Calculations with optB88-vdW in SIESTA were carried out for 13 crystals of two elements, and the resulting Fermi velocity and density of states near the Fermi level are collected in the table. The crystal structures had been relaxed beforehand with PBE, a different method from the one used here. Unlike the other columns, the mean atomic mass is taken from the formula rather than from the calculations.

| crystal | structure | mean Fermi velocity (×10⁵ m/s) | DOS within 0.2 eV of the Fermi level (states/eV per atom) | mean atomic mass (u) |
|---|---|---|---|---|
| HfN | rock salt | 10.8 | 0.3 | 96 |
| FeIr3 | Cu3Au type | 3.2 | 1.2 | 158 |
| Ag3Pt | P2/m | 8.3 | 0.3 | 130 |
| RuOs | Cmmm | 4.5 | 1.5 | 146 |
| VB2 | P6/mmm | 4.8 | 0.4 | 24 |
| CoPt | R-3m | 3.7 | 1.1 | 127 |
| YGa2 | P6/mmm | 6.2 | 0.4 | 76 |
| FeRh | CsCl type | 2.9 | 1.0 | 79 |
| NiRu | Cmmm | 2.8 | 1.8 | 80 |
| Fe3Pt | P2/m | 3.6 | 0.7 | 91 |
| SiC | rock salt | 5.0 | 0.2 | 20 |
| FePd3 | Cu3Au type | 3.1 | 0.8 | 94 |
| NiAu | R-3m | 2.9 | 1.3 | 128 |

The highest Fermi velocity in the table is found for HfN (10.8 ×10⁵ m/s), and the lowest Fermi velocity for NiRu (2.8 ×10⁵ m/s). Where a crystal has a higher density of states near the Fermi level than another, its Fermi velocity is in most cases lower. A counterexample is given by RuOs and FeRh. Although RuOs has the higher density of states near the Fermi level (1.5 states/eV per atom against 1.0 states/eV per atom), a higher Fermi velocity is obtained for it (4.5 ×10⁵ m/s against 2.9 ×10⁵ m/s). When only the 4 crystals that contain iron are considered, the mean Fermi velocity is 3.2 ×10⁵ m/s. The rest average 5.4 ×10⁵ m/s.